# Crystals that contain phosphorus: calculated formation energy and estimated Vickers hardness

Here we compare 15 crystals that contain phosphorus in terms of their formation energy and estimated Vickers hardness. The values were computed with PET-OMat-S+D3(BJ), using UPET. Calculations of this kind do not tell us whether all of these crystals can be made, and some of them exist only on paper.

```
crystal,structure,formation energy (eV/atom),estimated Vickers hardness (GPa)
Al3InSbAsP2,Pm,-0.2792,5
Al2In2SbAsP2,Pm,-0.2138,5
Ga5InP6,P3m1,-0.3425,6
Al4Sb2AsP,I-42m,-0.2314,5
Al3In3As5P,P3m1,-0.2719,5
GaInP2,P3m1,-0.2554,6
Al2GaInSbAsP2,Cm,-0.2347,4
In2AsP,Pmn2_1,-0.1726,4
AlGa2In3P6,P3m1,-0.2870,6
Al2AsP,R3m,-0.4869,6
AlGa4In2P7,Imm2,-0.3511,6
GaIn4AsP4,Cm,-0.2102,5
Al5Sb2P3,I-4m2,-0.3105,5
Al3In3Sb2As3P,P31m,-0.1964,4
In2SbP,Pmn2_1,-0.0828,4
```

In this set, no crystal exceeds In2SbP in formation energy (-0.0828 eV/atom), and none falls below Al2AsP (-0.4869 eV/atom). On the whole, the estimated Vickers hardness is lower in crystals whose formation energy is higher, although not in every case. One exception is GaInP2: its formation energy of -0.2554 eV/atom is higher than that of Al5Sb2P3 (-0.3105 eV/atom), but its estimated Vickers hardness, 6 GPa, is higher than the 5 GPa of Al5Sb2P3. Likewise, GaIn4AsP4 and Al2GaInSbAsP2 do not follow the general pattern: the formation energy is higher for GaIn4AsP4 (-0.2102 eV/atom) than for Al2GaInSbAsP2 (-0.2347 eV/atom), while the estimated Vickers hardness is higher for GaIn4AsP4 (5 GPa) than for Al2GaInSbAsP2 (4 GPa). For the 12 crystals that contain indium, the formation energy averages -0.2415 eV/atom. The other crystals in the table average -0.3429 eV/atom.